**Crystals of space group Cm that contain sulfur: volume per atom, formation energy and band gap**

This table holds calculated volume per atom, formation energy and band gap of 7 crystals of space group Cm that contain sulfur. Method: PBEsol, program: VASP. The mean atomic mass is not a calculated result. It follows from the formula.

\begin{tabular}{lrrrr}
\hline
crystal & volume per atom (Å³) & formation energy (eV/atom) & band gap (eV) & mean atomic mass (u) \\
\hline
LiVSeS & 15.853 & -1.04 & 0.00 & 42 \\
BaAg2GeSe3S & 25.072 & -0.72 & 0.00 & 87 \\
Zn8TeSeS6 & 20.605 & -0.71 & 0.86 & 58 \\
KNa3Ag8S6 & 20.265 & -0.44 & 0.00 & 65 \\
Cu2HgSnSeS3 & 21.664 & -0.31 & 0.00 & 78 \\
Bi2Sb2Te3S3 & 28.799 & -0.19 & 0.53 & 114 \\
InSbTe2S & 27.844 & 0.00 & 0.00 & 105 \\
\hline
\end{tabular}

Volume per atom ranges from 15.853 Å³ for LiVSeS to 28.799 Å³ for Bi2Sb2Te3S3. A larger volume per atom is mostly found in crystals whose mean atomic mass is higher.

The trend fails for KNa3Ag8S6 against Zn8TeSeS6. Mean atomic mass: 65 u and 58 u. Volume per atom: 20.265 Å³ and 20.605 Å³. So KNa3Ag8S6 has the higher mean atomic mass, yet its volume per atom is smaller. 3 crystals here contain tellurium. Their volume per atom averages 25.749 Å³, against 20.713 Å³ for the others. Calculations of this kind leave open whether all these crystals can be made. Some exist only on paper.